## Computed density and density of states near the Fermi level for a set of crystals of four elements

The table lists 12 crystals of four elements with their density and density of states near the Fermi level, calculated with PBE in VASP.

```
crystal            density (g/cm³)  DOS within 0.2 eV of the Fermi level (states/eV per atom)
Cu3Pt3SnSb (Pmm2)            13.18                                                      0.469
In2Ag4SnSb (Pmm2)             8.24                                                      0.386
CsLaIrO4 (I4mm)               8.19                                                      0.716
Zr4ZnPbC2 (P-6m2)             7.62                                                      0.536
La2RuBiO6 (R3)                7.46                                                      0.505
NbAlNiCu (P4mm)               7.35                                                      0.784
Ru2Pb2N3F3 (Fmm2)             6.56                                                      0.230
TiMoSi2Ge2 (C2)               6.45                                                      0.455
TaCrS2O2 (Cmmm)               6.26                                                      0.372
Ba2NbFeO6 (Amm2)              6.22                                                      0.233
BaCuSbF (P4/nmm)              6.09                                                      0.361
Al2Ga3As3N2 (R3m)             4.67                                                      0.087
```

As a rule, the density of states near the Fermi level rises with the density in this table. Cu3Pt3SnSb and NbAlNiCu run against this. Cu3Pt3SnSb has the higher density (13.18 g/cm³ against 7.35 g/cm³), but its density of states near the Fermi level, 0.469 states/eV per atom, is lower than the 0.784 states/eV per atom of NbAlNiCu.

The tendency is also not followed by In2Ag4SnSb when compared with La2RuBiO6. Although a higher density is recorded for In2Ag4SnSb (8.24 g/cm³, against 7.46 g/cm³ for La2RuBiO6), its density of states near the Fermi level of 0.386 states/eV per atom is lower than that of La2RuBiO6, which is 0.505 states/eV per atom. Of all entries, the density of states near the Fermi level is highest for NbAlNiCu, at 0.784 states/eV per atom, and lowest for Al2Ga3As3N2, at 0.087 states/eV per atom. Similar density, different density of states near the Fermi level: La2RuBiO6 has 7.46 g/cm³ and 0.505 states/eV per atom, NbAlNiCu has 7.35 g/cm³ and 0.784 states/eV per atom.